I calculated the band gaps of 11 crystals of three elements with r2SCAN+D3(BJ), using GPAW, and the values are collected in the table below. I should mention that the geometries were relaxed beforehand with PBEsol. The column with the mean atomic mass is taken from the formula, not from the calculations.

| crystal | structure | mean atomic mass (u) | band gap (eV) |
|---|---|---|---|
| KLiTe | P4/nmm | 58 | 3.21 |
| AlInP2 | P-4m2 | 51 | 1.91 |
| AlCuSn | I4mm | 70 | 0.00 |
| BeHgS2 | P6_3mc | 68 | 1.25 |
| Al3AsP2 | C222_1 | 36 | 1.85 |
| AlB3N4 | Amm2 | 14 | 3.82 |
| Cu4I3Cl | P-43m | 84 | 1.41 |
| Al4As3P | P3m1 | 45 | 2.03 |
| GaAlAs2 | F-43m | 62 | 1.30 |
| Ga2SbAs | P-4m2 | 84 | 0.32 |
| Al8AsP7 | R3 | 32 | 1.34 |

I get the largest band gap for AlB3N4 (3.82 eV) and the smallest band gap for AlCuSn (0.00 eV). I see a general trend: a higher mean atomic mass usually comes with a smaller band gap. An exception I noticed is KLiTe: its mean atomic mass of 58 u is above the 32 u of Al8AsP7, but its band gap, 3.21 eV, is larger than the 1.34 eV I get for Al8AsP7. Cu4I3Cl and BeHgS2 likewise do not fit. Although the mean atomic mass of Cu4I3Cl is higher (84 u versus 68 u), Cu4I3Cl has a band gap of 1.41 eV, which is larger than the 1.25 eV I got for BeHgS2.